For 9 films with (100) faces that contain palladium, we calculated the surface energy, work function and density of states near the Fermi level with PBE in VASP, and the results are gathered in the table below.

| crystal | crystal structure | film | surface energy (J/m²) | work function (eV) | DOS within 0.2 eV of the Fermi level (states/eV per atom) |
|---|---|---|---|---|---|
| Hf4CdPd(100) | C2/m | 5.9 Å | 2.66 | 3.84 | 2.17 |
| Co6Pd(100) | C2/m | 4.2 Å | 2.10 | 4.60 | 1.07 |
| NiPdB(100) | Pmn2_1 | 6.1 Å | 1.99 | 4.88 | 0.58 |
| MnFeNiPd(100) | Ama2 | 8.6 Å | 1.51 | 4.49 | 0.80 |
| PdPt(100) | C2/m | 18.2 Å | 1.46 | 5.49 | 2.09 |
| PdPtSi2(100) | Pmn2_1 | 7.1 Å | 1.38 | 4.73 | 0.38 |
| LaPd2Sb2(100) | P4/nmm | 4.7 Å | 0.62 | 4.23 | 0.59 |
| PdBi2(100) | I4/mmm | 6.7 Å | 0.54 | 4.18 | 0.55 |
| Na4PdPtAs4(100) | C2/m | 20.4 Å | 0.24 | 2.33 | 0.15 |

The highest density of states near the Fermi level in the table belongs to Hf4CdPd(100) (2.17 states/eV per atom). The lowest density of states near the Fermi level belongs to Na4PdPtAs4(100) (0.15 states/eV per atom). Crystals with a higher density of states near the Fermi level mostly have a higher surface energy as well, although this is a tendency rather than a strict rule. Not every pair follows this. Although PdPt(100) has a higher density of states near the Fermi level than NiPdB(100) (2.09 states/eV per atom against 0.58 states/eV per atom), its surface energy is lower (1.46 J/m² against 1.99 J/m²).